Below are 15 crystals that contain strontium. Their maximum zone-centre phonon frequency without LO shift, volume per atom and band gap were computed at the PBEsol level with CP2K 2026.2.

\begin{tabular}{lrrr}
\hline
crystal & max. phonon at Γ, no LO shift (cm⁻¹) & volume per atom (Å³) & band gap (eV) \\
\hline
Cs5Sr2Bi3 (I4/mmm) & 107.50 & 51.05 & 0.000 \\
Sr4As2O (I4/mmm) & 375.02 & 27.43 & 1.164 \\
SrSi (Cmcm) & 353.23 & 26.85 & 0.000 \\
Sr3GaO (Pm-3m) & 263.32 & 26.74 & 0.000 \\
SrAlGa (P-6m2) & 290.05 & 26.43 & 0.000 \\
Sr4P2O (I4/mmm) & 395.20 & 26.16 & 1.175 \\
SrAlGe (P-6m2) & 347.38 & 25.63 & 0.000 \\
SrAlSi (P-6m2) & 433.29 & 24.44 & 0.000 \\
SrAg2S2 (I4\_1/amd) & 347.83 & 23.31 & 1.925 \\
SrZn2AsP (P3m1) & 259.90 & 21.09 & 0.398 \\
SrLiGaP2 (I-4m2) & 443.11 & 19.55 & 0.719 \\
SrPbO3 (I4/mcm) & 601.29 & 15.38 & 0.215 \\
BaSrHf2O6 (R3m) & 824.18 & 14.04 & 3.595 \\
SrCaTi2O6 (Fm-3m) & 856.58 & 11.70 & 1.793 \\
SrB6 (Pm-3m) & 1235.26 & 10.49 & 0.000 \\
\hline
\end{tabular}

Compare any two crystals in the table. In most cases, the one with the larger volume per atom has the lower maximum zone-centre phonon frequency without LO shift. Sr4As2O and SrZn2AsP run against this tendency. Although Sr4As2O has the larger volume per atom (27.43 Å³, compared with 21.09 Å³ for SrZn2AsP), its maximum zone-centre phonon frequency without LO shift of 375.02 cm⁻¹ is higher than the 259.90 cm⁻¹ of SrZn2AsP. Look at the column for the maximum zone-centre phonon frequency without LO shift. Its largest entry, 1235.26 cm⁻¹, is that of SrB6. Its smallest entry, 107.50 cm⁻¹, is that of Cs5Sr2Bi3.

The band gaps here come from PBEsol. Such band gaps are usually smaller than measured ones.